For 12 films with (11-20) faces that contain nitrogen we calculated the mean nearest-neighbour distance and minimum direct gap with PBE, running VASP 6.6.1, and the results are summarised below.

```
crystal	crystal structure	film	mean nearest-neighbour distance (Å)	minimum direct gap (eV)
In3SbAsN(11-20)	P3m1	8.3 Å	2.4467	0.354
Al5B5P2N8(11-20)	–	7 Å, P at the surface	1.6526	1.842
GaAl3N4(11-20)	R-3m	7.3 Å	1.9750	0.203
Al5B5As2N8(11-20)	–	7 Å, As at the surface	1.6651	1.610
TiHgN2(11-20)	P3m1	5.1 Å	1.8968	1.462
GaAlN2(11-20)	P3m1	4.8 Å	1.8523	1.518
Al3B3SbN5(11-20)	–	9 Å, Sb at the surface	1.6678	1.220
Al2PN(11-20)	P3m1	5.2 Å	1.9733	1.626
ZnSiN2(11-20)	R3m	9.2 Å	1.7708	1.131
BN(11-20)	wurtzite	7.7 Å	1.5002	4.230
Sc3Al2InN6(11-20)	–	9 Å, In at the surface	2.0939	0.594
AlBPN(11-20)	P3m1	7.9 Å	1.7141	1.699
```

The mean nearest-neighbour distance ranges from 1.5002 Å for BN(11-20) to 2.4467 Å for In3SbAsN(11-20). Crystals with a larger minimum direct gap tend to have a smaller mean nearest-neighbour distance. One exception is Al2PN(11-20), whose minimum direct gap of 1.626 eV is larger than the 1.220 eV of Al3B3SbN5(11-20), whilst its mean nearest-neighbour distance, 1.9733 Å, is larger than 1.6678 Å.